## Formation energy, maximum zone-centre phonon frequency without LO shift and volume per atom across crystals that contain vanadium

Below are formation energy, maximum zone-centre phonon frequency without LO shift and volume per atom of 12 crystals that contain vanadium. The values come from r2SCAN calculations run in VASP.

```
crystal               formation energy (eV/atom)  max. phonon at Γ, no LO shift (cm⁻¹)  volume per atom (Å³)
VH2 (fluorite)                            -0.236                               1392.62                 6.134
VGaO4 (Cmcm)                              -2.356                                970.53                11.525
VPt (CsCl type)                           -0.389                                163.62                15.135
VFeBi (half-Heusler)                       0.331                                252.82                17.064
VBO3 (R-3c)                               -2.671                               1193.21                 8.978
V3Ge (Pm-3n)                              -0.383                                281.52                13.317
VN (WC type)                              -1.386                                604.14                 8.547
VCd2SbAs4 (Pmm2)                          -0.040                                335.29                27.002
TaNb2VN4 (Pmm2)                           -1.342                                660.21                10.323
NbV (CsCl type)                            0.060                                242.42                15.855
VB (Cmcm)                                 -0.912                                792.43                 8.989
VNi2 (Immm)                               -0.226                                280.48                11.129
```

In most pairs of crystals, the one with the higher maximum zone-centre phonon frequency without LO shift has the smaller volume per atom. VGaO4 and VN go against this tendency. VGaO4 has the higher maximum zone-centre phonon frequency without LO shift (970.53 cm⁻¹ against 604.14 cm⁻¹), yet its volume per atom is larger: 11.525 Å³ against 8.547 Å³. Comparing VCd2SbAs4 with VPt gives a further exception. With 335.29 cm⁻¹, the maximum zone-centre phonon frequency without LO shift of VCd2SbAs4 is higher than the 163.62 cm⁻¹ of VPt, but the volume per atom of VCd2SbAs4 is larger: 27.002 Å³ versus 15.135 Å³. Of all entries, VH2 shows the highest maximum zone-centre phonon frequency without LO shift (1392.62 cm⁻¹) and VPt the lowest (163.62 cm⁻¹).